**On the mean nearest-neighbour distance, formation energy and density of crystals that contain cobalt**

In the table that follows, 12 crystals that contain cobalt are listed together with their mean nearest-neighbour distance, formation energy and density, as calculated with PBEsol in VASP.

```
crystal              mean nearest-neighbour distance (Å)  formation energy (eV/atom)  density (g/cm³)
Co2CuBiO4 (C2/m)                                  1.9679                       −0.89             8.41
Al6CoNi3 (P3m1)                                   2.4115                       −0.59             4.90
Co3NiSi8 (Pm-3m)                                  2.3008                       −0.58             5.07
Co2Ni3Si10 (I4/mmm)                               2.2931                       −0.53             5.00
Fe2CoNiB4 (Pmm2)                                  1.9556                       −0.43             7.36
ZrCo5PtGe6 (Cmm2)                                 2.4316                       −0.40             9.72
CoNi3Si2Ge2 (P4mm)                                2.3514                       −0.39             7.59
Ti4Co4NiRu (P4/mmm)                               2.4999                       −0.39             7.87
KGa9Co2 (P6/mmm)                                  2.5045                       −0.28             6.39
Ti3Co (Cu3Au type)                                2.7357                       −0.02             5.81
Co2Ru3Mo3 (R32)                                   2.4331                        0.08            11.00
CoAg (WC type)                                    2.6649                        0.46            10.06
```

In general, a higher formation energy is accompanied by a larger mean nearest-neighbour distance, although the relation is not strict. Comparison of Fe2CoNiB4 with Al6CoNi3 shows a departure from this pattern. The formation energy of Fe2CoNiB4 is higher (−0.43 eV/atom compared with −0.59 eV/atom), whereas its mean nearest-neighbour distance is smaller (1.9556 Å compared with 2.4115 Å).

Co2Ru3Mo3 and KGa9Co2 constitute a further case in which the tendency is not obeyed. Despite the higher formation energy of Co2Ru3Mo3 (0.08 eV/atom, as against −0.28 eV/atom), the mean nearest-neighbour distance calculated for Co2Ru3Mo3, 2.4331 Å, is smaller than the 2.5045 Å of KGa9Co2. The values of the formation energy extend from −0.89 eV/atom, obtained for Co2CuBiO4, up to 0.46 eV/atom, obtained for CoAg. Averaged over the 6 crystals that contain nickel, the formation energy amounts to −0.48 eV/atom. For the rest of the table the corresponding mean is −0.18 eV/atom. Whether each of these crystals can actually be made is not established by such calculations. Some are known only as computed structures.